Calculated values of formation energy and mean nearest-neighbour distance are given for 18 crystals of space group Imm2. The calculations used r2SCAN in GPAW 26.7.0.

| crystal | formation energy (eV/atom) | mean nearest-neighbour distance (Å) |
|---|---|---|
| Hf2Nb3C2N3 | −1.22 | 2.22 |
| Ti3MoN2 | −1.16 | 2.03 |
| ZnCd2Te2Se | −0.61 | 2.67 |
| Pd3PtSiGe3 | −0.39 | 2.52 |
| AlIn2SbAs2 | −0.36 | 2.60 |
| CoNiRuSi6 | −0.36 | 2.33 |
| B3AsP2 | −0.35 | 1.98 |
| AlGa2Sb2As | −0.32 | 2.57 |
| Ta2W2Si7Ge | −0.29 | 2.65 |
| In5Sb3P2 | −0.27 | 2.64 |
| AlIn2Sb3 | −0.26 | 2.73 |
| Cu2GeTe3 | −0.13 | 2.56 |
| TaNbTeC | −0.06 | 2.44 |
| Al2GaBi3 | −0.02 | 2.75 |
| Si5GeC4 | 0.00 | 1.95 |
| GeAs2Te2S2 | 0.04 | 2.42 |
| Si2Ge2SnC | 0.18 | 2.12 |
| Ge3C2 | 0.46 | 2.03 |

The largest mean nearest-neighbour distance belongs to Al2GaBi3 and the smallest mean nearest-neighbour distance to Si5GeC4. The data show no evident relation between the formation energy and the mean nearest-neighbour distance.